## A comparison of change in volume per atom, density of states near the Fermi level and distance to the site's neighbours across point defects in crystals that contain barium

Here we consider 11 point defects in crystals that contain barium and report their change in volume per atom, density of states near the Fermi level and distance to the site's neighbours, which were calculated at the HSE06 level with the unnamed code.

```json
[
  {"crystal": "Ba2NaTa3O9", "crystal structure": "P-3m1", "defect": "N-doped, cell of 30 atoms", "change in volume (%)": 0.301, "DOS within 0.4 eV of the Fermi level (states/eV per atom)": 0.16, "mean distance to neighbours (Å)": 1.9414},
  {"crystal": "BaCo2Ge2", "crystal structure": "I4/mmm", "defect": "10% Zn", "change in volume (%)": 1.690, "DOS within 0.4 eV of the Fermi level (states/eV per atom)": 0.29, "mean distance to neighbours (Å)": 2.4252},
  {"crystal": "BaCu6As2", "crystal structure": "P4/mmm", "defect": "25% Ge", "change in volume (%)": 0.379, "DOS within 0.4 eV of the Fermi level (states/eV per atom)": 0.26, "mean distance to neighbours (Å)": 2.4407},
  {"crystal": "Ba3Al3Ga2", "crystal structure": "P6_3/mmc", "defect": "Cu-doped, cell of 32 atoms", "change in volume (%)": -0.274, "DOS within 0.4 eV of the Fermi level (states/eV per atom)": 0.35, "mean distance to neighbours (Å)": 2.5095},
  {"crystal": "Ba6NO3F2", "crystal structure": "C2/m", "defect": "La-doped, cell of 36 atoms", "change in volume (%)": -1.330, "DOS within 0.4 eV of the Fermi level (states/eV per atom)": 0.21, "mean distance to neighbours (Å)": 2.5779},
  {"crystal": "Ba3Zn2Au2P4", "crystal structure": "P-3m1", "defect": "Ag-doped, cell of 44 atoms", "change in volume (%)": 0.230, "DOS within 0.4 eV of the Fermi level (states/eV per atom)": 0.06, "mean distance to neighbours (Å)": 2.6554},
  {"crystal": "BaMoO3", "crystal structure": "cubic perovskite", "defect": "25% K", "change in volume (%)": -1.988, "DOS within 0.4 eV of the Fermi level (states/eV per atom)": 0.29, "mean distance to neighbours (Å)": 2.8313},
  {"crystal": "BaMgAgGe2", "crystal structure": "I-4m2", "defect": "Sn-doped, cell of 25 atoms", "change in volume (%)": 1.833, "DOS within 0.4 eV of the Fermi level (states/eV per atom)": 0.24, "mean distance to neighbours (Å)": 2.8399},
  {"crystal": "BaSi2", "crystal structure": "CdI2 type", "defect": "25% Sc", "change in volume (%)": -7.624, "DOS within 0.4 eV of the Fermi level (states/eV per atom)": 0.23, "mean distance to neighbours (Å)": 3.0590},
  {"crystal": "BaIn9Ir2", "crystal structure": "P6/mmm", "defect": "Sn-doped, cell of 24 atoms", "change in volume (%)": 0.409, "DOS within 0.4 eV of the Fermi level (states/eV per atom)": 0.21, "mean distance to neighbours (Å)": 3.1790},
  {"crystal": "Ba2MgGa7", "crystal structure": "P-4m2", "defect": "10% La", "change in volume (%)": -0.937, "DOS within 0.4 eV of the Fermi level (states/eV per atom)": 0.23, "mean distance to neighbours (Å)": 3.4900}
]
```

There is no evident connection here between the density of states near the Fermi level and the distance to the site's neighbours. Of all entries, Cu-doped Ba3Al3Ga2 shows the highest density of states near the Fermi level and Ag-doped Ba3Zn2Au2P4 the lowest.